Computed substitution energy, change in volume per atom and distance to the site's neighbours for a set of arsenic-doped crystals that contain carbon

The table holds substitution energy, change in volume per atom and distance to the site's neighbours for 10 arsenic-doped crystals that contain carbon. The values come from MACE-MPA-0 calculations run in MACE.

| crystal | crystal structure | defect | substitution energy (eV) | change in volume (%) | mean distance to neighbours (Å) |
|---|---|---|---|---|---|
| C | P6_3/mmc | As-doped, cell of 48 atoms | 6.63 | 3.62 | 1.802 |
| TaC | rock salt | As-doped, cell of 54 atoms | 5.29 | 0.11 | 2.213 |
| Ti2CN | I4_1/amd | As-doped, cell of 32 atoms | 5.14 | 4.49 | 2.346 |
| SiC | P6_3mc | As-doped, cell of 72 atoms | 3.10 | 2.23 | 2.235 |
| Ti2CS | P6_3/mmc | As-doped, cell of 32 atoms | 1.66 | 3.47 | 2.420 |
| Si3C | P3m1 | As-doped, cell of 32 atoms | 0.14 | 7.46 | 2.355 |
| Si8Ge3C5 | P-4 | As-doped, cell of 32 atoms | -0.13 | 4.37 | 2.373 |
| TaSiC2 | P3m1 | As-doped, cell of 36 atoms | -0.15 | 2.23 | 2.407 |
| Si2Ge2SnC | P3m1 | As-doped, −2% biaxial strain in the (0001) plane, cell of 24 atoms | -0.22 | -0.03 | 2.394 |
| MoSiC | I4mm | As-doped, cell of 27 atoms | -0.89 | 2.16 | 2.529 |

As a rule, a larger distance to the site's neighbours goes with a lower substitution energy, though not in every case. Compare As-doped Ti2CS with As-doped Si8Ge3C5: distance to the site's neighbours 2.420 Å against 2.373 Å, substitution energy 1.66 eV against -0.13 eV. The distance to the site's neighbours of As-doped Ti2CS is larger, yet its substitution energy is higher. Of all entries, As-doped MoSiC has the largest distance to the site's neighbours, at 2.529 Å, and As-doped C the smallest, at 1.802 Å. The mean distance to the site's neighbours is 2.382 Å among the 6 crystals that contain silicon and 2.195 Å among the rest.